### Computed layer spacing and band gap of sheets that contain sulfur

We calculated the layer spacing and band gap of 8 sheets that contain sulfur. The method was PBE+D3(BJ), and the program was the unnamed code. The results fill the table below.

| crystal | form | layer spacing (Å) | band gap (eV) |
|---|---|---|---|
| W2SeS3 | 5 layers | 6.1708 | 0.00 |
| NbS2 | 3 layers | 5.7979 | 0.00 |
| HfTaSe3S | 2 layers | 6.0380 | 0.00 |
| PtSeS | 3 layers | 4.7998 | 0.00 |
| Zr3SnS8 | 2 layers | 5.7782 | 0.00 |
| ZrHf2Nb2S10 | 2 layers | 5.7473 | 0.00 |
| W2TeS3 | 2 layers | 6.4246 | 0.68 |
| Mo3Se5S | 2 layers | 6.3240 | 1.08 |

As a rule, the band gap goes up with the layer spacing. It is a tendency, not a law. W2TeS3 and Mo3Se5S go against the trend. The layer spacing is 6.4246 Å for W2TeS3 and 6.3240 Å for Mo3Se5S. But the band gap is 0.68 eV for W2TeS3 and 1.08 eV for Mo3Se5S, so it is smaller for W2TeS3.